For 11 crystals of space group Imm2, I computed the shear modulus, density and bulk modulus with UPET at the PET-OMAD-S level, and the results are collected in the following table.

| crystal | shear modulus (GPa) | density (g/cm³) | bulk modulus (GPa) |
|---|---|---|---|
| Mg4Cd4TeSe3S4 | 14.73 | 4.15 | 50.32 |
| Ge9Sn | 34.70 | 5.37 | 59.26 |
| AlInBSb3 | 24.27 | 5.39 | 58.29 |
| GaIn2As2N | 31.94 | 6.00 | 73.41 |
| Ti3MoN2 | 97.24 | 6.13 | 194.63 |
| Ti2NbCN2 | 162.02 | 6.37 | 258.65 |
| YSc2In3N6 | 107.45 | 6.76 | 177.23 |
| AlNiCu | 55.65 | 7.05 | 152.31 |
| TaMoC2 | 177.61 | 11.65 | 302.34 |
| HfTaNbC3 | 156.75 | 11.92 | 272.41 |
| ZrHfV2Re2 | 45.03 | 12.53 | 181.50 |

The density ranges from 4.15 g/cm³ for Mg4Cd4TeSe3S4 to 12.53 g/cm³ for ZrHfV2Re2. The table shows a general trend of higher densities in crystals with higher bulk moduli. Ti3MoN2 does not fit this tendency: its bulk modulus is higher than that of AlNiCu (194.63 GPa against 152.31 GPa), yet its density is lower (6.13 g/cm³ against 7.05 g/cm³). Ti2NbCN2 and ZrHfV2Re2 also depart from the tendency. Although the bulk modulus of Ti2NbCN2 is higher, at 258.65 GPa compared with 181.50 GPa for ZrHfV2Re2, its density (6.37 g/cm³) is lower than that of ZrHfV2Re2 (12.53 g/cm³). Of the crystals in the table, 3 contain carbon. Their mean density is 9.98 g/cm³, compared with 6.67 g/cm³ for the remaining ones.